## Point defects in crystals that contain scandium: distance to the site's neighbours, change in volume per atom and maximum gap near the Fermi level

The table covers 11 point defects in crystals that contain scandium. Its columns give the distance to the site's neighbours, change in volume per atom and maximum gap near the Fermi level, computed with PBEsol in VASP.

| crystal | crystal structure | defect | mean distance to neighbours (Å) | change in volume (%) | max. gap near the Fermi level (eV) |
|---|---|---|---|---|---|
| YSc3In3N7 | R3m | 14.3% O | 2.5284 | 3.07 | 0.26 |
| YSc2InN4 | I4/mmm | C-doped, cell of 32 atoms | 2.3305 | 0.61 | 0.26 |
| Sc2GaN3 | I4/mmm | Cd-doped, cell of 30 atoms | 2.3698 | 2.14 | 0.42 |
| Sc5AlN6 | P2/m | 20% Mg | 2.2660 | -0.86 | 0.46 |
| YSc2In2N5 | I4mm | 25% Ti | 2.2590 | -0.65 | 0.57 |
| ScInCu2O4 | P2/m | Pd-doped, cell of 32 atoms | 1.9990 | 0.10 | 0.65 |
| ScZnGaO4 | R3m | P-doped, cell of 28 atoms | 2.4546 | 4.50 | 0.69 |
| ScInN2 | P2/m | 8.33% Se | 2.5365 | 6.29 | 1.17 |
| ScZnInO4 | R3m | Sn-doped, cell of 28 atoms | 2.1623 | 0.94 | 1.48 |
| ScInO3 | R3c | Zn-doped, cell of 40 atoms | 2.1406 | -0.93 | 2.81 |
| ScTaO4 | I4_1md | Zr-doped, cell of 36 atoms | 2.0914 | 1.17 | 3.19 |

The change in volume per atom ranges from -0.93 % for Zn-doped ScInO3 to 6.29 % for ScInN2 with 8.33% Se. Crystals with a larger change in volume per atom tend to have a larger distance to the site's neighbours as well. The rule is not strict. Compare Zr-doped ScTaO4 and Sc5AlN6 with 20% Mg. Zr-doped ScTaO4 has the larger change in volume per atom, 1.17 % against -0.86 %. But its distance to the site's neighbours, 2.0914 Å, is smaller than the 2.2660 Å of Sc5AlN6 with 20% Mg.